A table of calculated density of states near the Fermi level and work function for films with (001) faces

Calculations with r2SCAN in VASP gave the density of states near the Fermi level and work function for 9 films with (001) faces, which are tabulated below. The geometries were taken from an earlier relaxation with PBE.

| crystal | crystal structure | film | DOS within 0.2 eV of the Fermi level (states/eV per atom) | work function (eV) |
|---|---|---|---|---|
| HfN(001) | rock salt | 11.3 Å | 0.30 | 2.2 |
| Cu4Pt(001) | Immm | 13.2 Å | 0.39 | 4.3 |
| W2MoSi6(001) | Immm | 14.5 Å | 0.41 | 5.0 |
| CuSe2(001) | Pnnm | 9.5 Å | 0.58 | 5.3 |
| Ta3Si5Ge(001) | C2 | 13.3 Å | 0.59 | 4.3 |
| IrW(001) | Pmma | 19.4 Å | 0.74 | 5.1 |
| TiGe2(001) | Fddd | 6.6 Å | 1.00 | 4.2 |
| Nb(001) | bcc | 11.6 Å | 1.21 | 3.5 |
| Hf2Cu(001) | I4/mmm | 5.6 Å | 2.13 | 3.8 |

The extremes of the density of states near the Fermi level were 2.13 states/eV per atom for Hf2Cu(001) and 0.30 states/eV per atom for HfN(001). The values gave no indication of a clear link between the work function and the density of states near the Fermi level.